# Computed volume per atom and band gap in crystals of space group P2_1/m that contain oxygen

Each of the 12 crystals of space group P2_1/m that contain oxygen below was calculated with PBEsol in SIESTA, and the table gives the resulting volume per atom and band gap.

```
crystal    volume per atom (Å³)  band gap (eV)
Li4H3ClO3                  10.9           4.66
Li4H3BrO3                  11.8           4.54
LuYO3                      12.9           4.13
LaLuO3                     14.2           3.84
LuScO3                     11.9           3.78
HfTiO4                     18.3           3.52
LuAlO3                     11.2           3.52
PbSO3                      14.5           3.22
NaHO                       10.3           2.97
KIO3                       18.9           2.70
HfSnO4                     11.5           2.33
WMoO6                      14.0           0.00
```

No crystal here has a band gap above that of Li4H3ClO3, which is 4.66 eV, and none has one below that of WMoO6, which is 0.00 eV. There is no clear connection here between the band gap and the volume per atom.

PBEsol usually gives band gaps that are smaller than those measured.